**Films with (0001) faces: mean nearest-neighbour distance and surface energy**

The table that follows gathers 10 films with (0001) faces together with their mean nearest-neighbour distance and surface energy. The values are not measured but calculated, with PET-OMat-S+D3(BJ) as implemented in UPET.

| crystal | crystal structure | film | mean nearest-neighbour distance (Å) | surface energy (J/m²) |
|---|---|---|---|---|
| Si3N4(0001) | P6_3/m | 7.3 Å | 1.681 | 3.12 |
| B6As(0001) | R-3m | 7.9 Å | 1.745 | 3.33 |
| Ge3N4(0001) | P6_3/m | 7.8 Å | 1.806 | 2.26 |
| Al2O3(0001) | R-3c | 13.0 Å | 1.819 | 2.05 |
| Rh2O3(0001) | R-3c | 9.3 Å | 1.978 | 1.66 |
| Sc2O3(0001) | P-3m1 | 22.2 Å | 2.108 | 0.83 |
| Lu2O3(0001) | P-3m1 | 5.8 Å | 2.219 | 1.07 |
| Gd2O3(0001) | P-3m1 | 17.5 Å | 2.314 | 1.07 |
| LaCl3(0001) | P6_3/m | 6.6 Å | 2.791 | 0.52 |
| CaMg2Bi2(0001) | P-3m1 | 7.6 Å | 2.915 | 0.70 |

By and large, surface energy and mean nearest-neighbour distance run against each other in this table. A counterexample: Gd2O3(0001) (surface energy 1.07 J/m², mean nearest-neighbour distance 2.314 Å) and Sc2O3(0001) (surface energy 0.83 J/m², mean nearest-neighbour distance 2.108 Å). The surface energy of Gd2O3(0001) is higher, yet its mean nearest-neighbour distance is larger. No crystal in the table exceeds B6As(0001) in surface energy (3.33 J/m²), and none falls below LaCl3(0001) (0.52 J/m²).